We look at the density of states near the Fermi level, density and mean nearest-neighbour distance of 10 crystals of space group P4/mmm. The numbers are calculated, not measured. The method is PBEsol, and the program is GPAW 26.7.0. The mean atomic mass is not a calculated result. It follows directly from the formula.

```
crystal	mean atomic mass (u)	DOS within 0.2 eV of the Fermi level (states/eV per atom)	density (g/cm³)	mean nearest-neighbour distance (Å)
LiSb	64.4	0.288	5.1	3.087
Fe3Co2Pd	65.3	0.681	9.2	2.462
Li2ZnPt	68.6	0.349	8.4	2.494
GaCuSe2	72.8	0.401	6.8	2.592
Y6ZnInC2	73.8	0.860	5.4	2.619
NbMoGe4	79.9	0.318	8.6	2.706
TiRu2Mo	86.5	0.753	10.1	2.619
Ti2CuIr	87.9	0.911	10.2	2.637
MnGa2Ir	96.7	0.370	11.9	2.601
TiTaIr2	153.3	0.652	16.9	2.687
```

Of all crystals in the table, TiTaIr2 has the highest density, at 16.9 g/cm³. The lowest density belongs to LiSb, at 5.1 g/cm³. The density and the mean atomic mass tend to go together. A higher density mostly comes with a higher mean atomic mass.

Fe3Co2Pd and Y6ZnInC2 do not fit the tendency. Fe3Co2Pd has a higher density (9.2 g/cm³, against 5.4 g/cm³ for Y6ZnInC2). Its mean atomic mass is lower all the same (65.3 u, against 73.8 u). Y6ZnInC2 is less dense than Fe3Co2Pd, even with heavier atoms. The explanation lies in how much room they take. In Y6ZnInC2, each atom occupies 22.7 Å³. In Fe3Co2Pd, each occupies 11.8 Å³. With density set by mass over volume per atom, this is the full reason. The mean density is 13.0 g/cm³ for the 3 crystals that contain iridium. It is 7.7 g/cm³ for the others.